## Crystals of space group P6_3mc: maximum zone-centre phonon frequency without LO shift, density, mean nearest-neighbour distance and minimum optical phonon frequency

This page collects calculated maximum zone-centre phonon frequency without LO shift, density, mean nearest-neighbour distance and minimum optical phonon frequency for 13 crystals of space group P6_3mc. The calculations were carried out in Quantum ESPRESSO at the PBEsol level.

| crystal | max. phonon at Γ, no LO shift (cm⁻¹) | density (g/cm³) | mean nearest-neighbour distance (Å) | min. optical phonon at Γ (cm⁻¹) |
|---|---|---|---|---|
| VInC2 | 876 | 5.8 | 1.943 | 51 |
| ZrSi2C3 | 860 | 4.2 | 1.937 | -47 |
| VGaC2 | 829 | 5.1 | 1.906 | 80 |
| AlGa2N3 | 804 | 5.2 | 1.920 | 79 |
| TaGaC2 | 791 | 8.7 | 2.024 | 68 |
| NbGaC2 | 773 | 5.9 | 2.023 | 82 |
| GeC | 771 | 5.9 | 1.974 | 117 |
| NbSiC2 | 708 | 5.0 | 1.952 | 84 |
| TiAlWC | 706 | 8.6 | 2.261 | 71 |
| TiVWC | 699 | 9.5 | 2.267 | -82 |
| LiCoO2 | 638 | 5.1 | 1.943 | 62 |
| SiGe | 480 | 3.9 | 2.394 | 52 |
| Zn3SeS2 | 337 | 4.6 | 2.337 | 35 |

In general, the maximum zone-centre phonon frequency without LO shift is lower where the mean nearest-neighbour distance is larger. TaGaC2 and LiCoO2 go against this. Although the mean nearest-neighbour distance of TaGaC2 (2.024 Å) is larger than that of LiCoO2 (1.943 Å), a higher maximum zone-centre phonon frequency without LO shift is obtained for TaGaC2: 791 cm⁻¹ against 638 cm⁻¹. The mean nearest-neighbour distance of ZrSi2C3, 1.937 Å, is close to that of LiCoO2, 1.943 Å. The maximum zone-centre phonon frequency without LO shift, however, is 860 cm⁻¹ for ZrSi2C3 and 638 cm⁻¹ for LiCoO2. In the table of phonon frequencies, imaginary frequencies are listed as negative numbers. Where such a value appears, the structure is not stable in the form given.